Films that contain zinc: calculated minimum direct gap and ionisation energy

Using VASP 6.6.1 at the r2SCAN level, we calculated the minimum direct gap and ionisation energy of 6 films that contain zinc. The results are tabulated below. These calculations start from structures that had already been relaxed with PBEsol.

| crystal | crystal structure | film | minimum direct gap (eV) | ionisation energy (eV) |
|---|---|---|---|---|
| K4ZnAs2(11-20) | R-3m | 8.5 Å | 0.6 | 2.930 |
| Zn2CdHgS4(010) | Cm | 9.9 Å | 2.0 | 6.097 |
| CdZnS2(11-20) | – | 8 Å, S at the surface | 2.7 | 6.383 |
| MgZn3O4(11-20) | P3m1 | 8.1 Å | 2.1 | 6.039 |
| SrZnNF(100) | P4/nmm | 7.3 Å | 1.3 | 4.634 |
| Zn3Hg2Te5(100) | I-4m2 | 6.6 Å | 1.3 | 5.084 |

CdZnS2(11-20) tops the table for ionisation energy with 6.383 eV, while K4ZnAs2(11-20) comes last with 2.930 eV. As a rule, though not in every case, the ionisation energy is higher where the minimum direct gap is larger. MgZn3O4(11-20) and Zn2CdHgS4(010) go against this tendency. MgZn3O4(11-20) has the larger minimum direct gap (2.1 eV against 2.0 eV), yet its ionisation energy is lower (6.039 eV against 6.097 eV).